**Tabulated defect formation energy and maximum shift of a host atom for point defects in crystals that contain rhodium**

Each of the 14 point defects in crystals that contain rhodium in the table has been treated with PET-MAD-S 1.6 in UPET, and the defect formation energy and maximum shift of a host atom given there are the results of these calculations.

| crystal | crystal structure | defect | defect formation energy (eV) | max. shift of a host atom (Å) |
|---|---|---|---|---|
| BaRh2As2 | I4/mmm | Ba vacancy, cell of 24 atoms | 2.651 | 0.156 |
| RhTe2 | Pa-3 | Te vacancy, cell of 23 atoms | 1.383 | 0.284 |
| Cu6PtRh | P-6m2 | Cu vacancy (site 2 of 2), cell of 23 atoms | 1.267 | 0.055 |
| Rh | fcc | Rh interstitial, cell of 28 atoms | 7.412 | 0.366 |
| Li2ZrRh4Bi | R-3m | Li-on-Zr antisite, cell of 32 atoms | 2.798 | 0.066 |
| HfRh3 | Cu3Au type | H interstitial, cell of 33 atoms | -0.443 | 0.016 |
| Rh3Mo | P6_3/mmc | Rh vacancy, cell of 23 atoms | 2.076 | 0.064 |
| Al2RhRu | Pm | Al vacancy (site 6 of 6), cell of 23 atoms | 4.186 | 0.043 |
| Rh2P | antifluorite | Rh-on-P antisite, cell of 24 atoms | 2.567 | 0.095 |
| LiRh | WC type | Li vacancy, cell of 35 atoms | 1.533 | 0.095 |
| Al2RhIr | P4/mmm | Al-on-Rh antisite, cell of 32 atoms | 2.531 | 0.073 |
| LaRh3B2 | P6/mmm | La vacancy, cell of 35 atoms | 1.367 | 0.660 |
| Rh3W | P6_3/mmc | W vacancy, +1% biaxial strain in the (0001) plane, cell of 23 atoms | 1.742 | 0.041 |
| Al2CuRh | P4/mmm | Rh-on-Cu antisite, cell of 32 atoms | -1.941 | 0.064 |

The maximum shift of a host atom gives little indication of the defect formation energy here. The defects are neutral, and their energies refer to atoms exchanged with the pure elements.